Calculated elastic constant C33, elastic constant C13 and Debye temperature of crystals of three elements

The following table holds calculated elastic constant C33, elastic constant C13 and Debye temperature for 16 crystals of three elements. The calculations used SevenNet-0 and were run in SevenNet 0.13.0.

| crystal | structure | C33 (GPa) | C13 (GPa) | elastic Debye temperature (K) |
|---|---|---|---|---|
| Hf6TaC7 | R-3m | 412.6 | 186.3 | 483 |
| Nb3MoN4 | P-6m2 | 387.2 | 248.4 | 433 |
| CoNi2Pd | P-6m2 | 374.0 | 110.6 | 367 |
| Ge3Sn3N8 | R-3m | 338.0 | 95.1 | 504 |
| Nb6CN2 | P-31m | 331.5 | 214.4 | 406 |
| Zr2SeN | R-3m | 301.7 | 126.7 | 391 |
| LiAgO | P4/mmm | 294.8 | 19.2 | 354 |
| LuAlO3 | R3m | 292.0 | 142.8 | 496 |
| AlCoCu2 | P-3m1 | 278.1 | 100.4 | 374 |
| Zr2CO | R-3m | 270.7 | 141.5 | 491 |
| NbGa10Mo | R-3 | 155.3 | 102.8 | 163 |
| Mg2SeS | R-3m | 118.1 | 43.1 | 376 |
| Zn5Co3Ru2 | P-6m2 | 116.1 | 67.0 | 208 |
| CdSiAs2 | I-42d | 66.9 | 48.5 | 218 |
| LiSbF4 | R-3m | 40.0 | 26.4 | 277 |
| NaAlTe2 | P3m1 | 30.6 | 10.9 | 114 |

In most cases, where the Debye temperature is higher, the elastic constant C33 is higher too. The tendency does not hold for Zr2CO and CoNi2Pd. Although Zr2CO has a higher Debye temperature (491 K, compared with 367 K), its elastic constant C33 is lower: 270.7 GPa against 374.0 GPa. Of the crystals in the table, Ge3Sn3N8 has the highest Debye temperature, 504 K, and NaAlTe2 the lowest Debye temperature, 114 K. A mean Debye temperature of 460 K is found for the 3 crystals that contain carbon, compared with 329 K for the rest.